Below you'll find the density and volume per atom of 20 crystals that contain carbon. Everything was calculated in VASP 6.6.1 at the PBEsol level.

```
crystal	structure	density (g/cm³)	volume per atom (Å³)
HfC2	I4/mmm	10.07	11.1
MgAs2C	P-4m2	4.20	18.4
V2AlC	P6_3/mmc	5.01	11.7
Mg2C	antifluorite	2.53	13.3
Cr2AlC	P6_3/mmc	5.51	10.8
Ti2C	Fd-3m	4.58	13.0
Sc2C	antifluorite	3.88	14.5
WC	zinc blende	12.80	12.7
Mg2C3	C2/m	2.61	10.8
CCl2F2	I4/mmm	3.24	12.4
Ti3GeC2	P6_3/mmc	5.55	12.0
ScCoC	P4_2/mmc	4.92	13.0
BaC2	C2/c	3.91	22.8
CO2	fluorite	3.37	7.2
H18C8N4O5	C2	1.46	8.1
H2CBr2	C2/c	3.08	18.7
Ti2HC	R-3m	4.65	9.7
NbRu3C	Pm-3m	10.52	12.9
ZnAs2C	P-4m2	5.59	16.9
NbC	rock salt	7.92	11.0
```

Of all the crystals listed, WC comes out with the highest density, 12.80 g/cm³, while H18C8N4O5 has the lowest, 1.46 g/cm³. As far as this table goes, volume per atom and density look unrelated. To get a density, divide the average atomic mass (in u) by the volume per atom (in Å³). The factor 1.6605 turns the result into g/cm³. With volume per atom at 10.8 Å³ and 11.0 Å³, Mg2C3 and NbC are practically twins there, but not in density, where they have 2.61 g/cm³ and 7.92 g/cm³. The 3 crystals that contain hydrogen have a mean density of 3.06 g/cm³, the rest 5.66 g/cm³.